**Computed work function and density of states near the Fermi level for films with (100) faces**

For 18 films with (100) faces, the work function and density of states near the Fermi level were calculated with LDA in Quantum ESPRESSO. The results are given in the following table. Prior to these calculations, all structures were relaxed with r2SCAN.

```
crystal         crystal structure    film  work function (eV)  DOS within 0.2 eV of the Fermi level (states/eV per atom)
La2InNi2(100)              P4/mbm  11.3 Å                 2.9                                                       0.79
BaSi(100)                    Cmcm  12.3 Å                 3.1                                                       0.68
HfSi(100)                    Pnma  10.3 Å                 3.1                                                       0.57
Sc2AlSi2(100)              P4/mbm  19.6 Å                 3.7                                                       0.47
YCuAs2(100)                P4/nmm   7.7 Å                 4.3                                                       0.25
ZrTiSi3Ge(100)                 C2   6.5 Å                 4.3                                                       0.61
WMoN(100)                   I-4m2   8.5 Å                 4.4                                                       0.52
V3B2(100)                  P4/mbm  11.4 Å                 4.4                                                       0.64
LaRhGe3(100)                 I4mm   4.4 Å                 4.4                                                       0.70
ZrAl3(100)                 I4/mmm  10.0 Å                 4.4                                                       0.42
GaSb(100)                   I-4m2  13.6 Å                 4.6                                                       0.46
Al4RuMo(100)                 Cmmm   4.5 Å                 4.6                                                       0.95
TiPtSi2(100)               Pmn2_1   6.0 Å                 4.8                                                       0.62
HfCoNiSi2(100)             P4/nmm   7.4 Å                 4.8                                                       0.77
NiIrSi2(100)               Pmn2_1   6.9 Å                 5.1                                                       0.53
NiSi2P3(100)                 Imm2   5.2 Å                 5.4                                                       0.50
Cu2Pt(100)                 P2_1/m   8.9 Å                 5.6                                                       0.48
RuWO4(100)                   Cmmm  10.2 Å                 5.9                                                       0.66
```

From these data, no systematic connection between density of states near the Fermi level and work function can be identified. The largest work function in the table belongs to RuWO4(100) (5.9 eV). The smallest belongs to La2InNi2(100) (2.9 eV).